Films with (111) faces that contain silver: mean nearest-neighbour distance and density of states near the Fermi level

PBEsol calculations in the unnamed code give the mean nearest-neighbour distance and density of states near the Fermi level of the 7 films with (111) faces that contain silver listed here.

```json
[
  {"crystal": "Ni6CuAg(111)", "crystal structure": "–", "film": "8 Å, Ag at the surface", "mean nearest-neighbour distance (Å)": 2.428, "DOS within 0.2 eV of the Fermi level (states/eV per atom)": 1.3},
  {"crystal": "Ag2Mo9(111)", "crystal structure": "–", "film": "10 Å, Ag at the surface", "mean nearest-neighbour distance (Å)": 2.624, "DOS within 0.2 eV of the Fermi level (states/eV per atom)": 0.9},
  {"crystal": "Cu2Ag3(111)", "crystal structure": "–", "film": "12 Å, Cu at the surface", "mean nearest-neighbour distance (Å)": 2.680, "DOS within 0.2 eV of the Fermi level (states/eV per atom)": 0.3},
  {"crystal": "Al2Ag3(111)", "crystal structure": "–", "film": "12 Å, Al at the surface", "mean nearest-neighbour distance (Å)": 2.812, "DOS within 0.2 eV of the Fermi level (states/eV per atom)": 0.3},
  {"crystal": "Ag(111)", "crystal structure": "fcc", "film": "16.4 Å", "mean nearest-neighbour distance (Å)": 2.862, "DOS within 0.2 eV of the Fermi level (states/eV per atom)": 0.3},
  {"crystal": "Nb5Cd9Ag6(111)", "crystal structure": "–", "film": "12 Å, Ag at the surface", "mean nearest-neighbour distance (Å)": 2.902, "DOS within 0.2 eV of the Fermi level (states/eV per atom)": 0.8},
  {"crystal": "AcLaAg2(111)", "crystal structure": "–", "film": "9 Å, Ag at the surface", "mean nearest-neighbour distance (Å)": 3.190, "DOS within 0.2 eV of the Fermi level (states/eV per atom)": 1.4}
]
```

Across this table, density of states near the Fermi level and mean nearest-neighbour distance are not clearly related.